# Minimum direct gaps in crystals of space group R-3 that contain oxygen

Here we collect the minimum direct gaps of 12 crystals of space group R-3 that contain oxygen. The values come from calculations with PBEsol, run in FLEUR. A separate relaxation with r2SCAN gave the crystal structures used here. The formula alone gives the mean atomic mass. No calculation is needed for it.

| crystal | mean atomic mass (u) | minimum direct gap (eV) |
|---|---|---|
| CaTiO3 | 27.2 | 3.7 |
| KTaO3 | 53.6 | 4.7 |
| CaSnO3 | 41.4 | 3.4 |
| LuInO3 | 67.6 | 2.7 |
| CdGeO3 | 46.6 | 1.8 |
| ZnSnO3 | 46.4 | 1.6 |
| ZrZnO3 | 40.9 | 3.9 |
| HfZnO3 | 58.4 | 4.1 |
| Lu4Ti3O12 | 54.5 | 2.7 |
| TlSbO3 | 74.8 | 2.6 |
| SiGe3O8 | 31.2 | 1.8 |
| Li2MoGeO6 | 27.8 | 2.6 |

There is no clear trend between the mean atomic mass and the minimum direct gap among these crystals. KTaO3 and Lu4Ti3O12 have nearly the same mean atomic mass, 53.6 u and 54.5 u. Their minimum direct gap differs clearly: 4.7 eV against 2.7 eV.